## Calculated surface energy, work function and mean nearest-neighbour distance of films with (010) faces

This table lists 7 films with (010) faces together with their surface energy, work function and mean nearest-neighbour distance, each computed with PBEsol as implemented in SIESTA.

| crystal | crystal structure | film | surface energy (J/m²) | work function (eV) | mean nearest-neighbour distance (Å) |
|---|---|---|---|---|---|
| AgAu2Sn(010) | Cmcm | 10.2 Å | 0.765 | 4.6 | 2.88 |
| Cu2AuSn(010) | Cmcm | 9.6 Å | 1.131 | 4.5 | 2.64 |
| HfMoP2(010) | Imm2 | 6.8 Å | 2.367 | 4.4 | 2.49 |
| InS(010) | Pnnm | 21.4 Å | 0.711 | 4.2 | 2.58 |
| LiBi2(010) | Cmcm | 7.6 Å | 0.541 | 3.9 | 3.04 |
| InPb(010) | C2/m | 13.7 Å | 0.486 | 3.6 | 3.25 |
| Ca2Cu(010) | Pnma | 4.1 Å | 0.867 | 1.9 | 2.68 |

On the whole, the data show an inverse tendency, with a smaller mean nearest-neighbour distance mostly found alongside a higher surface energy. Ca2Cu(010) and InS(010) run counter to this tendency. The surface energy of Ca2Cu(010) (0.867 J/m²) exceeds that of InS(010) (0.711 J/m²), whereas the mean nearest-neighbour distance of Ca2Cu(010) (2.68 Å) is larger than that of InS(010) (2.58 Å). Values of the surface energy range from 0.486 J/m² for InPb(010) to 2.367 J/m² for HfMoP2(010).